These are my PBE+D3 results from CP2K for 8 crystals of space group C2/m that contain chlorine, listing the lattice parameter c and effective electron mass of each.

\begin{tabular}{lrr}
\hline
crystal & c (Å) & electron mass (mₑ) \\
\hline
MgCdCl4 & 6.61 & 0.42 \\
CaCdCl4 & 6.96 & 0.47 \\
MgZnCl4 & 6.25 & 0.47 \\
InAuCl4 & 7.16 & 0.49 \\
NaInCl4 & 7.00 & 0.53 \\
InCuCl4 & 6.48 & 0.60 \\
Zn3Bi2S2Cl8 & 9.07 & 0.74 \\
Cd3Bi2S2Cl8 & 9.17 & 0.81 \\
\hline
\end{tabular}

In general, the effective electron mass and the lattice parameter c go up together here. Where the effective electron mass is larger, the lattice parameter c tends to be larger too. It doesn't hold for every pair. For InCuCl4 I get an effective electron mass of 0.60 mₑ and a lattice parameter c of 6.48 Å, for CaCdCl4 an effective electron mass of 0.47 mₑ and a lattice parameter c of 6.96 Å, so InCuCl4 has the larger effective electron mass but its lattice parameter c is smaller.